# Table of densities of states near the Fermi level: crystals that contain sulfur

The following 12 crystals that contain sulfur were calculated with LDA in FLEUR, and the table reports their densities of states near the Fermi level. The crystal structures used here had previously been relaxed with PBE+D3(BJ). Of the quantities listed, the mean atomic mass is the one determined by the formula and not by the calculations.

| crystal | structure | DOS within 0.2 eV of the Fermi level (states/eV per atom) | mean atomic mass (u) |
|---|---|---|---|
| VSeS | P6_3mc | 0.77 | 54 |
| NbCoS4 | P-6m2 | 0.75 | 47 |
| ReWS4 | P-6m2 | 0.57 | 83 |
| NbS2 | CdI2 type | 0.55 | 52 |
| NbSnS4 | P2/m | 0.44 | 57 |
| PdS2 | CdI2 type | 0.34 | 57 |
| TiSnSe2S2 | C2/m | 0.32 | 65 |
| Ti2Se3S | P3m1 | 0.31 | 61 |
| Ti2SeS3 | P3m1 | 0.25 | 45 |
| TaGaSe2S2 | P2/m | 0.22 | 79 |
| TiS2 | P6_3mc | 0.22 | 37 |
| TiSnS4 | C2/m | 0.20 | 49 |

The densities of states near the Fermi level range from 0.20 states/eV per atom for TiSnS4 to 0.77 states/eV per atom for VSeS. The density of states near the Fermi level and the mean atomic mass appear to be unrelated for the crystals considered here. Splitting the table by whether the crystals contain titanium gives mean densities of states near the Fermi level of 0.26 states/eV per atom for those 5 and 0.52 states/eV per atom for the rest.